The table lists the density of states near the Fermi level, maximum atomic spin moment and work function of 11 films that contain platinum, calculated with PBEsol in SIESTA 5.4.2. The crystal structures come from an earlier relaxation with PBE.

| crystal | crystal structure | film | DOS within 0.2 eV of the Fermi level (states/eV per atom) | max. spin moment of an atom (μB) | work function (eV) |
|---|---|---|---|---|---|
| NiPt(100) | C2/m | 13.1 Å | 1.7 | 0.83 | 5.4 |
| CoCuAuPt(110) | Pmm2 | 8.9 Å | 0.9 | 1.99 | 5.1 |
| Co2PdPt(110) | Pmmm | 4.4 Å | 1.4 | 2.02 | 5.1 |
| CoNiPt(001) | – | 13 Å, Pt at the surface | 1.3 | 1.90 | 5.0 |
| Co2Ni2AuPt(001) | – | 13 Å, Au at the surface | 1.3 | 1.85 | 4.9 |
| Fe2Co2NiPt(110) | P4/mmm | 6.1 Å | 1.0 | 3.02 | 4.9 |
| Fe3Pt(111) | Cu3Au type | 6.5 Å | 1.3 | 2.96 | 4.8 |
| Fe3Pd2Pt(110) | P4/mmm | 7.7 Å | 1.0 | 3.28 | 4.5 |
| MnPtSb(110) | half-Heusler | 8.8 Å | 0.4 | 4.27 | 4.4 |
| MnGaFePt(110) | F-43m | 4.2 Å | 1.3 | 4.02 | 4.3 |
| FeNi3Pt2(110) | – | 12 Å, Fe at the surface | 1.3 | 3.17 | 4.3 |

- The maximum atomic spin moment mostly falls as the work function rises: a larger work function tends to mean a smaller maximum atomic spin moment.
- Against this tendency, Co2PdPt(110) has a larger work function than Co2Ni2AuPt(001) (5.1 eV against 4.9 eV) and yet a larger maximum atomic spin moment (2.02 μB against 1.85 μB).
- Averaged over the 5 crystals that contain iron, the maximum atomic spin moment is 3.29 μB, against 2.14 μB for the others.